### Calculated maximum atomic spin moment, maximum gap near the Fermi level and defect formation energy of point defects in crystals that contain zirconium

Listed below are the maximum atomic spin moment, maximum gap near the Fermi level and defect formation energy of 7 point defects in crystals that contain zirconium, as calculated in Quantum ESPRESSO with PBE.

| crystal | crystal structure | defect | max. spin moment of an atom (μB) | max. gap near the Fermi level (eV) | defect formation energy (eV) |
|---|---|---|---|---|---|
| Ba2ZrSnO6 | P4/mmm | Zr vacancy, cell of 39 atoms | 0.41 | 3.0 | 15.61 |
| Zr3HfO8 | P1 | Zr vacancy (site 3 of 3), cell of 35 atoms | 0.67 | 3.3 | 16.11 |
| Ba3ZrSnO7 | I4mm | Ba vacancy (site 1 of 3), cell of 23 atoms | 0.25 | 2.6 | 8.02 |
| BaZrO3 | P4/mmm | Ba vacancy, +1.5% biaxial strain in the (001) plane, cell of 29 atoms | 0.15 | 3.2 | 8.31 |
| Zr3N4 | Fd-3m | Zr vacancy (6-fold site), cell of 27 atoms | 0.29 | 0.7 | 7.19 |
| ZrTi3O8 | P1 | Li interstitial, cell of 25 atoms | 0.20 | 2.5 | -0.22 |
| ZrHfO4 | Cmmm | Zr vacancy, cell of 23 atoms | 0.67 | 3.7 | 16.56 |

As a general tendency, rather than a rule, the crystals with a higher defect formation energy are also those with a larger maximum gap near the Fermi level. The tendency does not hold for the Zr vacancy in Ba2ZrSnO6 and the Ba vacancy in BaZrO3. The defect formation energy is 15.61 eV for the Zr vacancy in Ba2ZrSnO6 and 8.31 eV for the Ba vacancy in BaZrO3, but the maximum gap near the Fermi level of the Zr vacancy in Ba2ZrSnO6, 3.0 eV, is smaller than the 3.2 eV of the Ba vacancy in BaZrO3. Among these crystals, the maximum gap near the Fermi level is largest for the Zr vacancy in ZrHfO4 (3.7 eV) and smallest for the Zr vacancy in Zr3N4 (0.7 eV). Only neutral defects are treated, with energies defined relative to the pure elements as the source and sink of atoms.